The table below lists the calculated lattice parameter a and Debye temperature of 10 crystals of space group Fm-3m that contain oxygen. All values were obtained with PBE in VASP.

```
crystal     a (Å)  elastic Debye temperature (K)
K2NbBiO6   8.2488                         551.76
Sr2HfGeO6  7.9695                         543.88
BaTi2PbO6  8.0030                         531.78
Ba2HfTiO6  8.2089                         517.90
Ba2LuNbO6  8.4318                         471.49
Ba2MgTeO6  8.2098                         461.11
Ba2YbSbO6  8.4470                         457.69
Ca6Ge2SO   9.9856                         378.78
Ba2BiSbO6  8.6738                         375.77
Ca6SnPbO2  9.7261                         368.70
```

There is a broad tendency for the lattice parameter a to be smaller in crystals whose Debye temperature is higher. An exception is K2NbBiO6: its Debye temperature is higher than that of BaTi2PbO6 (551.76 K against 531.78 K), yet its lattice parameter a is larger (8.2488 Å against 8.0030 Å).

Some of these crystals exist only on paper, and calculations of this kind cannot show whether all of them can be made.